# Maximum shift of a host atom and density of states near the Fermi level in a set of point defects in crystals that contain aluminium

The maximum shift of a host atom and density of states near the Fermi level shown below were not measured but calculated, with PBEsol in the unnamed code, for 10 point defects in crystals that contain aluminium.

```
crystal     crystal structure                                                                       defect  max. shift of a host atom (Å)  DOS within 0.4 eV of the Fermi level (states/eV per atom)
TiTaAl2                P4/mmm                                                 Ta vacancy, cell of 31 atoms                            0.0                                                       0.64
Zr3AlIn2               P4/mmm                  Al-on-Zr antisite (next to 8 In and 4 Zr), cell of 24 atoms                            0.0                                                       0.62
AlNi                CsCl type                                          Ni-on-Al antisite, cell of 32 atoms                            0.1                                                       0.47
Sr2AlMoO6               Fm-3m                                          Al-on-Mo antisite, cell of 40 atoms                            0.1                                                       0.22
LaAl2Ge2                P-3m1  Ge interstitial, −1.5% biaxial strain in the (0001) plane, cell of 46 atoms                            0.2                                                       0.38
Zn3Al2Pt3                  Pm                           Pt-on-Al antisite (13-fold site), cell of 32 atoms                            0.3                                                       0.32
Zr6Al2Fe                P-62m                                          Fe-on-Al antisite, cell of 27 atoms                            0.3                                                       1.11
Ti3Al5Co4                  Pm                                   Al vacancy (site 2 of 5), cell of 23 atoms                            0.5                                                       0.73
ThAl8Pd4               I4/mmm                                          Th-on-Pd antisite, cell of 26 atoms                            0.9                                                       0.39
LiAlNi4Se8              F-43m                         Se vacancy (next to 1 Al and 3 Ni), cell of 27 atoms                            1.7                                                       0.62
```

Sorting the table by density of states near the Fermi level leaves the values of maximum shift of a host atom in no recognisable order, so the two appear unrelated in this set.